Distance to the site's neighbours, substitution energy and change in volume per atom of antimony-doped crystals that contain oxygen

For 16 antimony-doped crystals that contain oxygen I calculated the distance to the site's neighbours, substitution energy and change in volume per atom with PBE, using VASP 6.6.1. The results are in the table below.

| crystal | crystal structure | defect | mean distance to neighbours (Å) | substitution energy (eV) | change in volume (%) |
|---|---|---|---|---|---|
| CdSO4 | Pmn2_1 | Sb-doped, cell of 24 atoms | 2.527 | 2.5 | 5.60 |
| Ga2CoO4 | spinel | Sb-doped, cell of 28 atoms | 2.150 | 1.7 | 4.84 |
| Zn2SiO4 | I-42d | Sb-doped, cell of 28 atoms | 2.275 | 3.4 | 4.59 |
| Mg5ZnO6 | P2/m | Sb-doped, cell of 48 atoms | 2.297 | 5.0 | 4.20 |
| ZrTiNi2O6 | R3 | Sb-doped, cell of 40 atoms | 2.247 | 0.6 | 3.93 |
| MgZnO2 | P4/mmm | Sb-doped, +3% biaxial strain in the (001) plane, cell of 32 atoms | 2.287 | 3.7 | 3.58 |
| ZnO | rock salt | Sb-doped, cell of 54 atoms | 2.283 | 2.5 | 2.99 |
| ZrTiO4 | I-4m2 | Sb-doped, cell of 30 atoms | 2.105 | 5.9 | 2.72 |
| SiGeN2O | P2_1 | Sb-doped, cell of 30 atoms | 2.073 | 3.0 | 2.68 |
| TiMnO3 | R-3 | Sb-doped, cell of 40 atoms | 2.148 | 6.3 | 2.21 |
| TiCrO4 | Cmmm | Sb-doped, cell of 24 atoms | 2.004 | 4.6 | 2.01 |
| SnO2 | P4_2/mnm | Sb-doped, cell of 24 atoms | 2.074 | 1.1 | 1.47 |
| Ba2TaSnO6 | P4/mmm | Sb-doped, cell of 40 atoms | 2.218 | 0.9 | 1.08 |
| TiSnO4 | I-4m2 | Sb-doped, cell of 30 atoms | 2.015 | 1.5 | 0.05 |
| Ag5Pb2O6 | P-31m | Sb-doped, cell of 26 atoms | 2.043 | -1.9 | -0.44 |
| MgSn2O3 | P2_1/m | Sb-doped, cell of 24 atoms | 2.124 | 3.5 | -3.30 |

I see a general tendency for a larger distance to the site's neighbours to go with a larger change in volume per atom. One case against the trend: for Sb-doped MgSn2O3 the distance to the site's neighbours is 2.124 Å and the change in volume per atom is -3.30 %, for Sb-doped TiCrO4 the distance to the site's neighbours is 2.004 Å and the change in volume per atom is 2.01 %. The larger distance to the site's neighbours here comes with the smaller change in volume per atom. Sb-doped MgZnO2 and Sb-doped Ga2CoO4 likewise do not fit. Of the two, Sb-doped MgZnO2 has the larger distance to the site's neighbours, 2.287 Å as opposed to 2.150 Å, yet I get a change in volume per atom of 3.58 % for Sb-doped MgZnO2, which is smaller than the 4.84 % of Sb-doped Ga2CoO4. The largest change in volume per atom in the table belongs to Sb-doped CdSO4 (5.60 %), the smallest to Sb-doped MgSn2O3 (-3.30 %). The defect energies assume neutral defects and atoms taken from or given to the pure elements.